The table lists the band gap, electron affinity and ionisation energy of 13 sheets that contain tungsten, all calculated with HSE06@PBE in GPAW. Before these calculations, the structures were relaxed with r2SCAN+D3(BJ), which is not the method used for the values themselves.

```
crystal            form  band gap (eV)  electron affinity (eV)  ionisation energy (eV)
WS3            3 layers            1.6                   4.385                   5.938
WMo3S8         2 layers            1.7                   3.827                   5.569
W2MoS6     single layer            2.2                   3.752                   5.967
WMoSe2S2       5 layers            1.4                   3.750                   5.166
WS2            4 layers            1.6                   3.677                   5.315
W2TeSe3        2 layers            1.7                   3.617                   5.283
WMoTe2S2       3 layers            1.5                   3.574                   5.050
W2MoSe2S4  single layer            2.2                   3.526                   5.691
W2SeS3     single layer            2.3                   3.411                   5.706
WMo2Se6    single layer            2.0                   3.397                   5.364
WMoSe4     single layer            2.0                   3.374                   5.338
WMoTe4     single layer            1.5                   3.345                   4.892
WTeSe          4 layers            1.2                   3.144                   4.304
```

On the whole, the band gap is larger where the ionisation energy is higher, although the rule is not strict. WS3 and WMo2Se6 provide a counterexample. The ionisation energy of WS3 is higher (5.938 eV against 5.364 eV), but the band gap of WS3 is smaller (1.6 eV against 2.0 eV). Although the ionisation energy of WS3 (5.938 eV) is close to that of W2MoS6 (5.967 eV), their band gaps differ clearly: 1.6 eV against 2.2 eV.